# Crystals that contain nickel and their formation energy, density and shear modulus

For 9 crystals that contain nickel, this entry gives formation energy, density and shear modulus as obtained from MACE-MPA-0 calculations in MACE.

| crystal | formation energy (eV/atom) | density (g/cm³) | shear modulus (GPa) |
|---|---|---|---|
| Ni2AuSn (Pm-3m) | −0.06 | 12.1 | 31 |
| FeNi2Te4 (spinel) | −0.15 | 7.5 | 40 |
| MnCo4Ni3 (P-4m2) | 0.00 | 8.7 | 101 |
| ZrNiSi2 (P4/mmm) | −0.48 | 6.0 | 60 |
| Y3Al3Ni2Pd (P-6) | −0.70 | 5.5 | 37 |
| NiCuRu (Imm2) | 0.21 | 10.0 | 77 |
| FeNi2Pt (P3m1) | 0.00 | 12.0 | 72 |
| Fe2CoNi2 (Imm2) | −0.02 | 8.4 | 76 |
| Hf4AlNi4Sn (P4/m) | −0.58 | 11.0 | 57 |

The shear modulus and the formation energy mostly rise together in this table. Hf4AlNi4Sn runs against this tendency: its shear modulus of 57 GPa is higher than that of Ni2AuSn (31 GPa), yet its formation energy, −0.58 eV/atom, is lower than the −0.06 eV/atom of Ni2AuSn. Between Ni2AuSn, at 31 GPa, and MnCo4Ni3, at 101 GPa, lie all other shear moduli of the table.